# Point defects in crystals that contain nitrogen: change in volume per atom and distance to the site's neighbours

Each of the 18 point defects in crystals that contain nitrogen in this table has its change in volume per atom and distance to the site's neighbours given, calculated with PBEsol in Quantum ESPRESSO 7.5.

```
crystal	crystal structure	defect	change in volume (%)	mean distance to neighbours (Å)
Al3B4N7	R3m	14.3% C	1.270	1.59
Si2GeN4	Pm	4.17% C	0.749	1.83
Ba2ZnN2	Immm	10% C, −1% biaxial strain in the (100) plane	0.099	1.84
Ge3N4	I-43d	8.33% In	3.199	2.07
VN	NiAs type	25% O	1.326	2.09
ScN	zinc blende	6.25% Mg	-0.273	2.14
Si3Ge3N8	Pm	S-doped, cell of 28 atoms	4.625	2.16
Nb2N	P-31m	11.1% B	1.297	2.20
TaNbN2	Pmm2	12.5% O	0.297	2.24
ScZr2CN2	P3m1	12.5% Nb	-1.274	2.25
Si3N4	P6_3/m	Se-doped, cell of 28 atoms	5.137	2.26
TaNb3C2N2	Pm	25% B	1.364	2.26
Ti2CN	R-3m	25% P	7.286	2.28
HfTiNO	R3m	25% F	2.111	2.32
Al2PN	P3m1	11.1% Si	-0.004	2.35
Ba3BiN	Pm-3m	14.3% C	0.649	2.81
AlIn2N3	P3m1	16.7% Ge	10.116	2.88
Ti4Al2CN	P-3m1	25% Ga	-0.514	2.89
```

The change in volume per atom ranges from -1.274 % for ScZr2CN2 with 12.5% Nb up to 10.116 % for AlIn2N3 with 16.7% Ge. Knowing the distance to the site's neighbours of a crystal in this table tells us little about its change in volume per atom.